### Band gap and formation energy of crystals that contain lead

What we had here were 17 crystals that contain lead, and for each of them we calculated the band gap and formation energy with LAK, using VASP 6.6.1.

```
crystal           structure  band gap (eV)  formation energy (eV/atom)
SiGe2Pb               I-42d           0.00                      0.1752
Mg2Pb             CdI2 type           0.00                      0.0753
SrMg2Pb              P4/mmm           0.00                     -0.0510
Cd2SnPbP4               I-4           0.36                     -0.1137
CdPb5Te6               C2/m           1.05                     -0.4754
Ti4AlPbC2             P-6m2           0.00                     -0.6350
SrPbPBr                Pmm2           0.39                     -1.0312
CsPbCl3    cubic perovskite           2.79                     -1.8824
BaPbO3               I4/mcm           0.17                     -1.9935
TiSnPb2O6            P4/mmm           2.37                     -2.1885
WPbO4                I4_1/a           3.76                     -2.2647
HfPbSO2              P4/mmm           2.10                     -2.3335
TaAlPb2O6            P4/mmm           2.16                     -2.5509
ScNbPb2O6              Amm2           3.16                     -2.6103
ScTaPb2O6              Pmm2           3.12                     -2.6969
ZrTiPb2O6              I4mm           2.88                     -2.7399
Sr2HfPbO6             Fm-3m           3.00                     -2.8145
```

Among the 9 crystals that contain oxygen, the average band gap was 2.52 eV, against 0.57 eV among all the others. We saw formation energy run against band gap in the main, so that a larger band gap usually went with a lower formation energy. WPbO4 and ZrTiPb2O6 were among the cases that broke the trend. With 3.76 eV, WPbO4 had a band gap that was larger than the 2.88 eV of ZrTiPb2O6, and still its formation energy of -2.2647 eV/atom was higher than the -2.7399 eV/atom of ZrTiPb2O6.